Calculations with LDA in CP2K 2026.2 gave the band gaps listed here for 12 crystals of space group Cm. Structural relaxation had been done separately, with r2SCAN. The mean atomic mass followed directly from the chemical formula.

| crystal | band gap (eV) | mean atomic mass (u) |
|---|---|---|
| ScAl2B5N8 | 2.237 | 17 |
| AlGaIn2P4 | 0.991 | 56 |
| Al4GaB3P8 | 0.699 | 29 |
| ScAl2B5P8 | 0.363 | 25 |
| Si7GeSn2 | 0.309 | 51 |
| YSc2AlN4 | 0.283 | 33 |
| ScAl2B5As8 | 0.209 | 47 |
| Cd2Cu4Si2TeSe7 | 0.000 | 76 |
| SiSn6C5 | 0.000 | 67 |
| AlGaIn8As10 | 0.000 | 88 |
| Cu2SnS3 | 0.000 | 57 |
| Si4Ge5Sn3C4 | 0.000 | 55 |

Where the mean atomic mass was higher, the band gap was usually smaller. A counterexample was AlGaIn2P4 compared with YSc2AlN4. Its mean atomic mass of 56 u exceeded the 33 u of YSc2AlN4, but its band gap of 0.991 eV was larger than the 0.283 eV of YSc2AlN4.